**The calculated Poisson's ratio and density of a set of crystals of space group Cmmm**

The table below lists the Poisson's ratio and density of 10 crystals of space group Cmmm, all calculated with WC in SIESTA 5.4.2.

| crystal | Poisson's ratio | density (g/cm³) |
|---|---|---|
| In3Pb | 0.45 | 8.4 |
| Al3Sn | 0.43 | 4.3 |
| Al3In | 0.38 | 4.3 |
| Al3Ga | 0.37 | 3.8 |
| LiAg2Br3 | 0.37 | 5.6 |
| Hg4TeSe3 | 0.35 | 9.9 |
| RuWO4 | 0.33 | 8.9 |
| MgAl3 | 0.28 | 2.5 |
| Na2YTe2F | 0.28 | 4.1 |
| Pb4TeSe3 | 0.26 | 8.2 |

No crystal in the table has a Poisson's ratio above that of In3Pb, which comes to 0.45, and none falls below that of Pb4TeSe3, at 0.26. Plotting the density against the Poisson's ratio for these crystals would give a scatter with no clear trend. Among the 3 crystals that contain tellurium, the mean Poisson's ratio comes to 0.30, whereas the other crystals average 0.37.